Using MACE 0.3.16 with MACE-MPA-0, we computed the bulk modulus, Young's modulus, maximum zone-centre phonon frequency without LO shift and minimum optical phonon frequency of 12 crystals of space group Immm. The results are listed in the table.

| crystal | bulk modulus (GPa) | Young's modulus (GPa) | max. phonon at Γ, no LO shift (cm⁻¹) | min. optical phonon at Γ (cm⁻¹) |
|---|---|---|---|---|
| Zn2BeSe3 | 75 | 106.96 | 245.33 | -285 |
| Ca2ZnO3 | 117 | 110.92 | 447.90 | -121 |
| Mg3RuC4 | 106 | 137.71 | 1040.16 | -65 |
| Ba2Sn3 | 29 | 34.23 | 111.59 | 38 |
| Sr3Ni2O5 | 75 | 119.89 | 393.65 | 66 |
| Co2PdSi6 | 164 | 109.47 | 361.12 | 89 |
| Ti2NbN3 | 268 | 332.85 | 521.68 | 109 |
| Co4Pd | 182 | 233.49 | 228.74 | 111 |
| YIn2N3 | 153 | 221.70 | 454.94 | 113 |
| ZrTi2N3 | 248 | 320.08 | 542.78 | 138 |
| V3WSi8 | 210 | 327.29 | 377.68 | 138 |
| Sc2AlSi2 | 99 | 165.19 | 409.23 | 144 |

Ti2NbN3 had the highest Young's modulus of all the crystals, 332.85 GPa, whereas the Young's modulus of Ba2Sn3 was the lowest, 34.23 GPa. Crystals with a higher bulk modulus tended to have a higher Young's modulus as well. The trend was broken by Co2PdSi6 and Sc2AlSi2: although the bulk modulus of Co2PdSi6 (164 GPa) was higher than that of Sc2AlSi2 (99 GPa), its Young's modulus (109.47 GPa) was lower than that of Sc2AlSi2 (165.19 GPa). The 3 crystals that contain nitrogen had a mean Young's modulus of 291.54 GPa, while the mean for the remaining crystals was 149.46 GPa. We reported imaginary phonon frequencies as negative numbers in the table. Where one appeared, the structure was not stable in this form.